**Maximum atomic spin moments across a set of crystals that contain silicon**

Using r2SCAN calculations run in VASP 6.6.1, the maximum atomic spin moments were determined for 9 crystals that contain silicon. The results are shown below. The crystal structures used here had been relaxed beforehand with PBE. The mean atomic mass listed in the table is obtained from the formula, not from the calculations.

| crystal | mean atomic mass (u) | max. spin moment of an atom (μB) |
|---|---|---|
| NiPt2RuSi4 (Pm) | 82.78 | 0.35 |
| CoNiSi2 (Pmm2) | 43.45 | 0.56 |
| Co2SiGe (Pmn2_1) | 54.65 | 0.62 |
| VCo2NiSi2 (Pmc2_1) | 47.28 | 1.20 |
| Fe4Si3Ge (R3) | 47.53 | 1.33 |
| FeAuSi2 (Pmn2_1) | 77.25 | 1.36 |
| Co5Pd3Si2Ge2 (Pmm2) | 67.95 | 1.39 |
| VPd4Si (Pmmn) | 84.12 | 1.83 |
| Fe2Si (P-3m1) | 46.59 | 2.69 |

No clear relation between the maximum atomic spin moment and the mean atomic mass is apparent in this table. The two ends of the range in maximum atomic spin moment are marked by Fe2Si, with 2.69 μB, and by NiPt2RuSi4, with 0.35 μB.